**Table of calculated mean nearest-neighbour distance and band gap: single layers**

The table lists the mean nearest-neighbour distance and band gap of 8 single layers, calculated with LDA in CP2K 2026.2.

| crystal | mean nearest-neighbour distance (Å) | band gap (eV) |
|---|---|---|
| Zn3Si2GeS9 | 2.29 | 0.00 |
| ZrFePTe2 | 2.50 | 0.00 |
| ZnSiSe3 | 2.44 | 0.00 |
| In2Sb2Te3Se3 | 2.78 | 0.23 |
| InSbTe2Se | 2.87 | 0.48 |
| Ga2TeS | 2.44 | 0.82 |
| Ge6TeS5 | 2.40 | 0.84 |
| Ga6SeS5 | 2.32 | 2.23 |

In this table, the mean nearest-neighbour distance and the band gap show no clear relation.